The following 8 crystals that contain antimony were calculated with vdW-DF-C09 in SIESTA. The table gives their density, Fermi velocity and volume per atom. Unlike the other columns, the mean atomic mass follows from the formula alone.

| crystal | structure | density (g/cm³) | mean Fermi velocity (×10⁵ m/s) | mean atomic mass (u) | volume per atom (Å³) |
|---|---|---|---|---|---|
| PdSb | NiAs type | 9.158 | 7.9 | 114.09 | 20.69 |
| InSb | R-3m | 6.968 | 9.7 | 118.29 | 28.19 |
| SnSb | rock salt | 6.885 | 13.7 | 120.23 | 29.00 |
| GaSb | rock salt | 6.606 | 11.5 | 95.74 | 24.07 |
| SiPbSb2 | R3m | 5.736 | 5.2 | 119.70 | 34.65 |
| CdSnSb2 | P3m1 | 5.628 | 3.3 | 118.66 | 35.01 |
| BSbP2 | P3m1 | 4.510 | 11.8 | 48.63 | 17.91 |
| AlSbAsP | R3m | 4.425 | 8.8 | 63.66 | 23.89 |

As a rule, the mean atomic mass rises as the volume per atom rises, although individual crystals deviate. One exception is CdSnSb2 compared with SnSb. Its volume per atom of 35.01 Å³ exceeds the 29.00 Å³ of SnSb, while its mean atomic mass of 118.66 u is lower than the 120.23 u of SnSb.